### Crystals of space group C2/m that contain sulfur and their volume per atom, band gap and formation energy

For 10 crystals of space group C2/m that contain sulfur we compute the volume per atom, band gap and formation energy with r2SCAN, using VASP, and collect the results in the table below.

| crystal | volume per atom (Å³) | band gap (eV) | formation energy (eV/atom) |
|---|---|---|---|
| Sn5PbS6 | 24.8 | 0.0 | -0.442 |
| ZrWSn2S8 | 23.5 | 0.0 | -0.773 |
| NaAu3S2 | 23.3 | 1.4 | -0.313 |
| ZrTi2SnS8 | 21.9 | 0.0 | -1.272 |
| TiMo2SnS8 | 20.6 | 0.0 | -0.782 |
| LiZr2S4 | 20.5 | 0.0 | -1.813 |
| Li2ScBiS4 | 19.7 | 1.9 | -1.433 |
| Li2ScSbS4 | 19.1 | 1.3 | -1.390 |
| AlGaS3 | 18.9 | 2.1 | -1.005 |
| Li2ScAsS4 | 17.9 | 1.8 | -1.336 |

The table shows a general tendency for the band gap to drop as the volume per atom grows. NaAu3S2 and LiZr2S4 depart from the trend. With a volume per atom of 23.3 Å³, NaAu3S2 exceeds LiZr2S4 (20.5 Å³), yet the band gap of NaAu3S2, 1.4 eV, is larger than that of LiZr2S4, 0.0 eV. The volume per atom hardly separates ZrWSn2S8 from NaAu3S2 (23.5 Å³ against 23.3 Å³), but the band gap does: 0.0 eV for ZrWSn2S8, 1.4 eV for NaAu3S2. Averaged over the 4 crystals that contain tin, the band gap is 0.0 eV. For the rest of the table it is 1.4 eV. In the series Li2ScAsS4 1.8 eV, Li2ScSbS4 1.3 eV, Li2ScBiS4 1.9 eV, one element descends its group, and the band gap rises at some steps and falls at others.